Data set: band gaps of crystals that contain silicon

What follows is a table of band gaps for 14 crystals that contain silicon, computed with GPAW 26.7.0 at the PBE level. The geometries come from an earlier relaxation with PBEsol and were kept as they were for the present calculations. Unlike the other columns, the mean atomic mass is not calculated in these runs. It is derived from the formula alone.

| crystal | structure | mean atomic mass (u) | band gap (eV) |
|---|---|---|---|
| Si2CN4 | Aea2 | 18 | 4.4 |
| MgSiO3 | R3c | 20 | 5.5 |
| Si3GeO8 | R-3 | 24 | 2.9 |
| TiSiC2 | R3m | 25 | 1.3 |
| SiGeO4 | P2_1/c | 27 | 3.0 |
| Ga2SiGeO7 | Cm | 32 | 3.1 |
| CdMoSiO6 | P312 | 37 | 1.8 |
| HfSi3C4 | P3m1 | 39 | 0.9 |
| CoRuSi4 | P4/mmm | 45 | 0.0 |
| SiGeSn4O8 | P3m1 | 50 | 1.4 |
| HfTiSi4 | Amm2 | 56 | 0.0 |
| SiGe3As4O2 | P1 | 58 | 0.5 |
| Pd4SiGe | P-6m2 | 88 | 0.0 |
| Cu2Au3Pd2Si3 | P2/m | 102 | 0.0 |

As a rule, though not without exceptions, the crystals whose mean atomic mass is higher are those whose band gap is smaller. One departure from this trend is SiGe3As4O2: its mean atomic mass of 58 u is higher than that of CoRuSi4 (45 u), yet its band gap, 0.5 eV, is larger than the 0.0 eV of CoRuSi4. The mean band gap is 2.6 eV among the 7 crystals that contain oxygen and 0.9 eV among the rest.